This table lists the electron affinity and minimum direct gap of 11 films that contain phosphorus, as calculated with HSE06 in VASP 6.6.1. Relaxation of the structures had been done with r2SCAN in advance.

| crystal | crystal structure | film | electron affinity (eV) | minimum direct gap (eV) |
|---|---|---|---|---|
| OsP2(010) | Pnnm | 17.7 Å | 4.715 | 1.307 |
| B5Sb2AsP2(11-20) | R3m | 6.9 Å | 4.495 | 1.283 |
| Al3GaIn2As3P3(010) | Cm | 6.1 Å | 4.479 | 1.266 |
| AlInP2(100) | Pmn2_1 | 6.0 Å | 4.078 | 2.175 |
| AlGaIn2P4(010) | Cm | 10.0 Å | 4.016 | 2.150 |
| In2AsP(11-20) | R3m | 10.6 Å | 3.882 | 1.527 |
| MgGeP2(010) | Pna2_1 | 16.3 Å | 3.797 | 2.411 |
| CuPN2(110) | I-42d | 9.3 Å | 3.579 | 3.200 |
| AlGa3InP5(11-20) | R3m | 3.9 Å | 3.432 | 2.837 |
| In4CdP4Se(11-20) | R3m | 4.2 Å | 3.353 | 2.507 |
| BaCdPF(100) | P4/nmm | 8.7 Å | 2.245 | 1.778 |

The largest minimum direct gap in the table belongs to CuPN2(110) (3.200 eV), the smallest to Al3GaIn2As3P3(010) (1.266 eV). Where the minimum direct gap is larger, the electron affinity tends to be smaller. Compared with BaCdPF(100), MgGeP2(010) has the larger minimum direct gap (2.411 eV against 1.778 eV), yet its electron affinity, at 3.797 eV against 2.245 eV, is larger.